### Data brief: formation energy and volume per atom of crystals of space group P4/nmm

Using PBEsol in Quantum ESPRESSO 7.5, the formation energy and volume per atom were calculated for 6 crystals of space group P4/nmm, and the results are tabulated below.

| crystal | formation energy (eV/atom) | volume per atom (Å³) |
|---|---|---|
| MnFeSb | 0.0628 | 15.33 |
| MnFeP | -0.5938 | 11.24 |
| MnFeAs | -0.1887 | 12.86 |
| SrNi2As2 | -0.6733 | 16.81 |
| BaNiS2 | -1.2885 | 20.71 |
| BaAuTeF | -1.8710 | 23.54 |

On the whole, the formation energy falls as the volume per atom rises. For MnFeSb and MnFeP the order is different: MnFeSb has the larger volume per atom (15.33 Å³ versus 11.24 Å³), while its formation energy (0.0628 eV/atom) is higher than that of MnFeP (-0.5938 eV/atom). Splitting the table, the 3 crystals that contain manganese give a mean formation energy of -0.2399 eV/atom, and the rest give -1.2776 eV/atom.